Calculated maximum gap near the Fermi level and outward shift of the neighbours of point defects in crystals that contain nitrogen

Below are PBE values of maximum gap near the Fermi level and outward shift of the neighbours for 11 point defects in crystals that contain nitrogen, all calculated with VASP 6.6.1.

| crystal | crystal structure | defect | max. gap near the Fermi level (eV) | mean outward shift of neighbours (Å) |
|---|---|---|---|---|
| Al5BN6 | R3 | B vacancy, cell of 47 atoms | 3.62 | 0.37 |
| AlBN2 | R3m | N vacancy (next to 1 B), cell of 27 atoms | 2.55 | 0.25 |
| ZnSiN2 | P3m1 | Zn-on-Si antisite, cell of 36 atoms | 1.01 | 0.25 |
| Si2Ge3SnN8 | Pm | Sn-on-Si antisite (site 1 of 2), cell of 28 atoms | 1.84 | 0.22 |
| Al2Ga3In3N8 | P3m1 | In-on-Ga antisite (site 2 of 3), cell of 48 atoms | 0.47 | 0.16 |
| Al3Ga2InN6 | Cm | Ga-on-Al antisite (site 1 of 3), cell of 36 atoms | 1.92 | 0.05 |
| ZnAl6SnN8 | Pm | N vacancy (site 4 of 6), cell of 31 atoms | 1.99 | 0.03 |
| InAlN2 | Pmc2_1 | N vacancy (site 1 of 2), cell of 31 atoms | 1.92 | 0.02 |
| Al2GaN3 | R3 | N vacancy (site 1 of 4), cell of 47 atoms | 3.07 | 0.00 |
| SiGeSnN4 | Cm | Ge-on-Sn antisite, cell of 28 atoms | 1.08 | -0.09 |
| Si2GeN4 | Cc | Si-on-Ge antisite, cell of 28 atoms | 3.24 | -0.09 |

No clear trend connects outward shift of the neighbours with maximum gap near the Fermi level in this set. For the 3 crystals that contain indium, the mean maximum gap near the Fermi level comes to 1.44 eV. The other crystals average 2.30 eV.